The table below lists the mean nearest-neighbour distance and density of 8 crystals that contain selenium, which I calculated with r2SCAN+rVV10 in VASP 6.6.1. The mean atomic mass was not a result of the calculations but followed from the formula.

| crystal | structure | mean nearest-neighbour distance (Å) | density (g/cm³) | mean atomic mass (u) |
|---|---|---|---|---|
| Zn2CrSe4 | P-42m | 2.3694 | 4.566 | 71.23 |
| NiSe2 | CdI2 type | 2.3836 | 6.619 | 72.21 |
| Li2SeS | P6_3mc | 2.4576 | 2.943 | 31.23 |
| CrSe2 | Fd-3m | 2.4886 | 5.595 | 69.98 |
| PtSnSe4 | C2/m | 2.5544 | 7.172 | 104.95 |
| Mo4Te6SeS | P3m1 | 2.6447 | 7.272 | 105.04 |
| AgAsSe2 | R-3m | 2.7431 | 6.696 | 85.18 |
| PbBiSbSe4 | R3m | 2.8656 | 7.122 | 121.97 |

The mean nearest-neighbour distance ranged from 2.3694 Å for Zn2CrSe4 up to 2.8656 Å for PbBiSbSe4. Crystals with a higher mean atomic mass mostly had a larger mean nearest-neighbour distance as well. This did not hold for Zn2CrSe4 compared with Li2SeS. With a higher mean atomic mass of 71.23 u against 31.23 u, Zn2CrSe4 still had a smaller mean nearest-neighbour distance, 2.3694 Å against 2.4576 Å.